Crystals of space group I-42m that contain arsenic: band gap and density

6 crystals of space group I-42m that contain arsenic are listed below with their band gap and density. All values were calculated with PBE in VASP. With PBE, calculated band gaps tend to come out smaller than in experiment.

| crystal | band gap (eV) | density (g/cm³) |
|---|---|---|
| Al3BAs4 | 1.1 | 3.90 |
| Al3InAs4 | 1.1 | 4.14 |
| Ga3BAs4 | 0.7 | 5.16 |
| In4SbAs3 | 0.0 | 5.35 |
| AlIn3As4 | 0.0 | 4.98 |
| GaIn3As4 | 0.0 | 5.28 |

Of all entries, In4SbAs3 shows the highest density (5.35 g/cm³) and Al3BAs4 the lowest density (3.90 g/cm³). In most cases, the density is lower where the band gap is larger. Compare Ga3BAs4 and AlIn3As4: band gap 0.7 eV against 0.0 eV, density 5.16 g/cm³ against 4.98 g/cm³. Despite the larger band gap, Ga3BAs4 has the higher density. Averaged over the 3 crystals that contain aluminium, the density is 4.34 g/cm³. Averaged over the others, it is 5.26 g/cm³.